**Calculated mean nearest-neighbour distance, formation energy and density of crystals of two elements**

In the table below are the mean nearest-neighbour distance, formation energy and density of 7 crystals of two elements. These values were not taken from elsewhere but calculated by us with PET-OMAD-S in UPET. The mean atomic mass depends only on the formula, so it is not an outcome of the calculations.

```
crystal  structure  mean atomic mass (u)  mean nearest-neighbour distance (Å)  formation energy (eV/atom)  density (g/cm³)
NbRh          Pmma                  97.9                                 2.72                      −0.407           10.565
SnC      NiAs type                  65.4                                 2.41                       1.401            7.813
VN       rock salt                  32.5                                 2.04                      −1.202            6.395
Ti3In     P6_3/mmc                  64.6                                 2.89                      −0.174            6.143
Al2In    CdI2 type                  56.3                                 2.89                       0.141            4.791
Sc2Ge     P6_3/mmc                  54.2                                 2.79                      −0.682            4.783
Na3Bi        Fm-3m                  69.5                                 3.29                      −0.376            4.196
```

In most cases, the crystals whose density is higher are those whose mean nearest-neighbour distance is smaller. Against this trend, NbRh combines a higher density than VN (10.565 g/cm³ versus 6.395 g/cm³) with a mean nearest-neighbour distance that is larger (2.72 Å versus 2.04 Å). The density ranges from 4.196 g/cm³ for Na3Bi up to 10.565 g/cm³ for NbRh.